Lattice parameter a and elastic constant C12 across crystals of space group Pm-3m that contain nitrogen

The table below lists the lattice parameter a and elastic constant C12 of 10 crystals of space group Pm-3m that contain nitrogen, all calculated with PET-MAD-S 1.6 in UPET.

```
crystal   a (Å)  C12 (GPa)
Al3InN4  4.2380      185.9
Ti4C3N   4.3161      117.2
Sc3AgN   4.3910       76.9
Nb4C3N   4.4860      101.2
Hf4CN3   4.5597       95.0
Hf3CdN4  4.5651      114.0
Hf4C3N   4.6119       74.5
Zr4C3N   4.6865       83.5
Lu4PN3   4.9621       44.7
Sr3SbN   5.1776       23.8
```

Where the lattice parameter a is larger, the elastic constant C12 is mostly lower, though not in every case. It does not hold for Hf3CdN4 against Sc3AgN: lattice parameter a 4.5651 Å against 4.3910 Å, but elastic constant C12 114.0 GPa against 76.9 GPa, so the elastic constant C12 of Hf3CdN4 is higher. The elastic constant C12 is highest for Al3InN4 (185.9 GPa) and lowest for Sr3SbN (23.8 GPa). In the series Ti4C3N 117.2 GPa, Zr4C3N 83.5 GPa, Hf4C3N 74.5 GPa, only one element is swapped for the next one down its group, and the elastic constant C12 decreases at every step.